# Point defects in crystals that contain titanium compared by maximum atomic spin moment and maximum gap near the Fermi level

None of the values in this table are measured. The maximum atomic spin moment and maximum gap near the Fermi level of these 14 point defects in crystals that contain titanium come from r2SCAN calculations carried out in VASP. The structures used here had already been relaxed with another method, PBEsol.

| crystal | crystal structure | defect | max. spin moment of an atom (μB) | max. gap near the Fermi level (eV) |
|---|---|---|---|---|
| La2Ti2O7 | Fd-3m | Nb-doped, cell of 44 atoms | 0.3 | 3.3 |
| Ba3HfTi2O9 | Cmm2 | O vacancy (next to 1 Hf and 1 Ti), cell of 29 atoms | 0.3 | 2.2 |
| TiO2 | P3_121 | Cl-doped, cell of 27 atoms | 0.3 | 3.7 |
| Hf3TiO8 | I-42m | H interstitial, cell of 25 atoms | 0.6 | 3.5 |
| Ti3Zn2O8 | R-3m | Zn-on-Ti antisite, cell of 26 atoms | 0.3 | 1.8 |
| TiMnO3 | R3c | Ni-doped, cell of 40 atoms | 4.4 | 1.1 |
| ZrTiO4 | Cm | 25% V | 1.0 | 1.6 |
| Ti3GeO8 | C222 | 12.5% N | 0.5 | 1.0 |
| ZrTiPb2O6 | P4mm | 16.7% N | 0.6 | 1.4 |
| ZrTi3O8 | Cm | Ti vacancy (site 3 of 3), cell of 35 atoms | 0.6 | 1.2 |
| SrTiO3 | R3m | 25% V | 0.8 | 1.6 |
| Hf3Ti3N4O6 | Cm | Hf vacancy (site 1 of 3), cell of 47 atoms | 1.2 | 1.1 |
| BaTiO3 | Amm2 | 8.33% Cd | 0.1 | 2.8 |
| TiCoSb | R3m | Co-on-Ti antisite, −2% biaxial strain in the (111) plane, cell of 24 atoms | 2.3 | 0.3 |

A larger maximum gap near the Fermi level usually goes with a smaller maximum atomic spin moment in this table. This is a tendency, and it has exceptions. A counterexample is ZrTiO4 with 25% V, which has a larger maximum gap near the Fermi level than Ti3GeO8 with 12.5% N (1.6 eV against 1.0 eV) and still a maximum atomic spin moment that is larger (1.0 μB against 0.5 μB). Another pair that goes against the trend is the H interstitial in Hf3TiO8 and the Zn-on-Ti antisite in Ti3Zn2O8. The maximum gap near the Fermi level of the H interstitial in Hf3TiO8 is larger, 3.5 eV versus 1.8 eV, but its maximum atomic spin moment of 0.6 μB is larger than the 0.3 μB of the Zn-on-Ti antisite in Ti3Zn2O8. The maximum atomic spin moment runs from 0.1 μB for BaTiO3 with 8.33% Cd up to 4.4 μB for Ni-doped TiMnO3.